# Distance to the site's neighbours and change in volume per atom across a set of point defects in crystals that contain tantalum

For 10 point defects in crystals that contain tantalum, we calculated the distance to the site's neighbours and change in volume per atom with PET-OMat-S, running UPET. Here is what came out.

```
crystal      crystal structure                      defect  mean distance to neighbours (Å)  change in volume (%)
Ta2NbC3                  P-3m1  Mn-doped, cell of 24 atoms                            2.182                 -1.26
TaW2MoN4                  Amm2                       25% C                            2.208                  0.49
HfTa2C3                  P-3m1   W-doped, cell of 24 atoms                            2.236                 -0.57
Ta4NbVC4                  C2/m                      25% Zr                            2.264                  3.06
Ta4CN2                  I4/mmm                       25% O                            2.277                  0.74
Ta2Nb3C5                  R-3m  Zr-doped, cell of 40 atoms                            2.288                  0.69
Ta2Cu3                  I4/mmm  Ni-doped, cell of 25 atoms                            2.676                 -0.43
TiTaCoRu                  P4mm                      25% Ni                            2.841                 -0.06
Ta3Al5                    Pmmm                       5% Sn                            2.928                  1.21
Ti3Ta3Al2C4              P-3m1                    16.7% Ga                            2.990                 -0.10
```

The change in volume per atom ranges from -1.26 % for Mn-doped Ta2NbC3 up to 3.06 % for Ta4NbVC4 with 25% Zr. The change in volume per atom and the distance to the site's neighbours don't seem to be connected in any clear way here.